## Table of computed volume per atom and density for crystals of space group C2/m

Below we give the volume per atom and density for 8 crystals of space group C2/m, as calculated with r2SCAN in VASP. Unlike the other columns, the mean atomic mass is not a calculated result. It follows from the formula alone.

| crystal | volume per atom (Å³) | density (g/cm³) | mean atomic mass (u) |
|---|---|---|---|
| Y2Ti2O7 | 14.77 | 3.940 | 35.0 |
| Y2Sc2AlN5 | 12.25 | 4.945 | 36.5 |
| Mg3CdS4 | 18.28 | 3.560 | 39.2 |
| Zr3Nb2O10 | 10.71 | 6.405 | 41.3 |
| HfTi3C4 | 10.78 | 7.129 | 46.3 |
| Ca4AgAuO6 | 13.73 | 5.656 | 46.8 |
| MgTa2O6 | 12.37 | 7.190 | 53.6 |
| Na6HgSn2 | 28.68 | 3.706 | 64.0 |

The density and the volume per atom run in opposite directions: where the density is higher, the volume per atom is usually smaller. The trend does not hold for MgTa2O6 and Zr3Nb2O10. Although the density of MgTa2O6 is higher (7.190 g/cm³ against 6.405 g/cm³), its volume per atom is larger (12.37 Å³ against 10.71 Å³). The higher density of MgTa2O6 compared with Zr3Nb2O10, despite its larger volume per atom, follows from its heavier atoms: the mean atomic mass is 53.6 u for MgTa2O6 and 41.3 u for Zr3Nb2O10. Density is mean atomic mass over volume per atom. The highest density belongs to MgTa2O6 (7.190 g/cm³) and the lowest density to Mg3CdS4 (3.560 g/cm³).